# Properties of crystals of the CsCl type: elastic constant C44, Poisson's ratio, bulk modulus and mean nearest-neighbour distance

Using VASP 6.6.1, the elastic constant C44, Poisson's ratio, bulk modulus and mean nearest-neighbour distance of 9 crystals of the CsCl type were calculated with PBEsol. The results are tabulated below.

```
crystal	C44 (GPa)	Poisson's ratio	bulk modulus (GPa)	mean nearest-neighbour distance (Å)
CdAg	58.30	0.399	97.7	2.87
ZnAg	67.40	0.394	114.3	2.70
NiB	106.73	0.375	304.5	2.16
ZnCu	97.79	0.371	135.2	2.52
ScIr	89.44	0.363	184.1	2.76
InBr	8.98	0.355	27.4	3.36
GdZn	42.92	0.302	61.7	3.06
CaMn	28.22	0.252	30.1	3.13
LiMg	29.33	0.230	26.5	2.96
```

Where the elastic constant C44 is higher, the mean nearest-neighbour distance is usually smaller. An exception is seen for ScIr and ZnAg: ScIr has the higher elastic constant C44 of the two (89.44 GPa against 67.40 GPa), yet its mean nearest-neighbour distance is larger (2.76 Å against 2.70 Å).